Band gap, mean nearest-neighbour distance and formation energy for crystals of space group Cm that contain oxygen

The table holds calculated band gap, mean nearest-neighbour distance and formation energy. It covers 9 crystals of space group Cm that contain oxygen. The method is optB88-vdW, and the program is SIESTA 5.4.2.

| crystal | band gap (eV) | mean nearest-neighbour distance (Å) | formation energy (eV/atom) |
|---|---|---|---|
| AlGaIn2O6 | 1.1 | 1.9685 | -2.19 |
| LaY2ScO6 | 3.7 | 2.2100 | -3.84 |
| Hf3GeO8 | 2.6 | 1.9580 | -3.17 |
| LaScTa2O8 | 3.2 | 1.9869 | -3.58 |
| MgZnO2 | 2.1 | 1.9921 | -2.45 |
| ZrHf2SnO8 | 3.3 | 2.0710 | -3.28 |
| Ti3GeO8 | 2.7 | 1.8603 | -2.93 |
| LaScNb2O8 | 2.7 | 1.9810 | -3.46 |
| TaVCdO6 | 2.0 | 1.8587 | -2.70 |

The mean nearest-neighbour distances mostly follow the band gaps. A crystal with a larger band gap usually has a larger mean nearest-neighbour distance. Ti3GeO8 and MgZnO2 run against this tendency. The band gap of Ti3GeO8 is larger, at 2.7 eV against 2.1 eV. Yet its mean nearest-neighbour distance is smaller, at 1.8603 Å against 1.9921 Å. The mean nearest-neighbour distance ranges from 1.8587 Å for TaVCdO6 to 2.2100 Å for LaY2ScO6.